This table lists the shear modulus and minimum optical phonon frequency of 7 crystals of space group Cmcm. All values were calculated with MACE-MPA-0 in MACE 0.3.16.

| crystal | shear modulus (GPa) | min. optical phonon at Γ (cm⁻¹) |
|---|---|---|
| CsCaI3 | 6.6 | 29 |
| VCdO3 | 11.1 | 61 |
| Na2SnO3 | 24.0 | 96 |
| BaMgSO | 30.3 | -35 |
| CoRuH3 | 39.5 | -577 |
| MgZr2O5 | 53.4 | 71 |
| Mo3B | 91.4 | 91 |

Within this set, there is no clear link between minimum optical phonon frequency and shear modulus. Of the crystals listed, Na2SnO3 has the highest minimum optical phonon frequency (96 cm⁻¹) and CoRuH3 the lowest (-577 cm⁻¹). In the phonon table, a negative frequency stands for an imaginary one. If you see such a value, the structure is not stable in the form given here.